We calculated the lattice parameter b and volume per atom of 7 crystals of space group P2/m that contain nitrogen with SevenNet-0, running the calculations in SevenNet. The table gathers the results. The mean atomic mass is listed for convenience. It is taken from the formula, not from the calculations.

| crystal | mean atomic mass (u) | b (Å) | volume per atom (Å³) |
|---|---|---|---|
| CrMo3N4 | 49.5 | 2.837 | 9.79 |
| FeMo3N4 | 50.0 | 2.867 | 9.94 |
| Nb2Mo2CN3 | 54.0 | 3.072 | 10.76 |
| HfTiTaNbN4 | 69.5 | 3.108 | 10.77 |
| Sc3AlN4 | 27.2 | 3.114 | 10.76 |
| HfNb2VN4 | 58.9 | 3.126 | 10.65 |
| ZrHf2NbN4 | 74.6 | 3.191 | 11.73 |

A crystal with a larger lattice parameter b will, more often than not, also have a larger volume per atom. HfNb2VN4 and HfTiTaNbN4 run against this tendency. HfNb2VN4 has the larger lattice parameter b of the two (3.126 Å and 3.108 Å), while its volume per atom is smaller (10.65 Å³ and 10.77 Å³).

Of all the crystals listed, ZrHf2NbN4 has the largest lattice parameter b and CrMo3N4 the smallest lattice parameter b, with 3.191 Å and 2.837 Å. Group the crystals by whether they contain molybdenum. The 3 that do have a mean lattice parameter b of 2.925 Å, the others one of 3.135 Å.